# Table of minimum direct gap and electron affinity for films with (010) faces

The values in the following table are the minimum direct gap and electron affinity of 8 films with (010) faces. I obtained them from r2SCAN+rVV10 calculations carried out in VASP. The structures used here had been relaxed beforehand with PBEsol, not with the method of the calculations themselves.

\begin{tabular}{lrrrr}
\hline
crystal & crystal structure & film & minimum direct gap (eV) & electron affinity (eV) \\
\hline
V2O5(010) & – & 12 Å, O at the surface & 1.93 & 5.447 \\
CoAs2(010) & P2\_1/c & 5.8 Å & 0.56 & 4.749 \\
Ge4SnTe5(010) & Cm & 4.2 Å & 0.55 & 3.981 \\
MgCd2Te3(010) & Imm2 & 20.6 Å & 1.99 & 3.829 \\
Al3InBi3As(010) & Cm & 4.4 Å & 1.71 & 3.513 \\
ScTaO4(010) & P2/c & 11.4 Å & 4.51 & 2.878 \\
Na2LiN3O6(010) & Imm2 & 15.4 Å & 2.70 & 2.777 \\
ZrHfO4(010) & P2\_1/m & 7.1 Å & 4.07 & 2.107 \\
\hline
\end{tabular}

A larger minimum direct gap mostly goes with a smaller electron affinity in this table. The tendency does not hold for V2O5(010) and Ge4SnTe5(010): with 1.93 eV the minimum direct gap of V2O5(010) is larger than the 0.55 eV of Ge4SnTe5(010), while the electron affinity of V2O5(010), 5.447 eV, is larger than that of Ge4SnTe5(010), 3.981 eV. No crystal here exceeds the electron affinity of V2O5(010), which is 5.447 eV, and none falls below that of ZrHfO4(010), which is 2.107 eV.